Density of states near the Fermi level and elastic constant C13 of crystals that contain lead

Below are calculated values of density of states near the Fermi level and elastic constant C13 for 17 crystals that contain lead. The calculations used PBEsol in GPAW 26.7.0.

| crystal | structure | DOS within 0.2 eV of the Fermi level (states/eV per atom) | C13 (GPa) |
|---|---|---|---|
| WPb2 | P6_222 | 0.61 | 90.67 |
| CuPbO2 | P4/mmm | 0.35 | 76.47 |
| BeAg2PbS4 | I-42m | 0.39 | 62.29 |
| Ge2PbC3 | P3m1 | 0.17 | 59.16 |
| ZrPb3 | I4/mmm | 0.61 | 45.14 |
| ZnPb2Te2S | P-3m1 | 0.04 | 43.95 |
| Pb3Se2S | P-3m1 | 0.33 | 43.76 |
| NaPbO2 | P4/mmm | 0.18 | 42.20 |
| CdSnPbTe3 | P3m1 | 0.11 | 39.78 |
| CdPbTe2 | R-3m | 0.14 | 39.60 |
| Ni3Pb2O2 | R-3m | 0.43 | 32.62 |
| CdPbS2 | P4/mmm | 0.14 | 30.26 |
| Pb2SbF | P4/mmm | 0.31 | 29.52 |
| GePb | wurtzite | 0.15 | 26.75 |
| CdPbSe2 | P4/mmm | 0.17 | 25.80 |
| HgPbTe2 | P4/mmm | 0.36 | 23.09 |
| NaPb | P4/mmm | 0.44 | 16.54 |

Knowing the elastic constant C13 of a crystal in this table says little about its density of states near the Fermi level.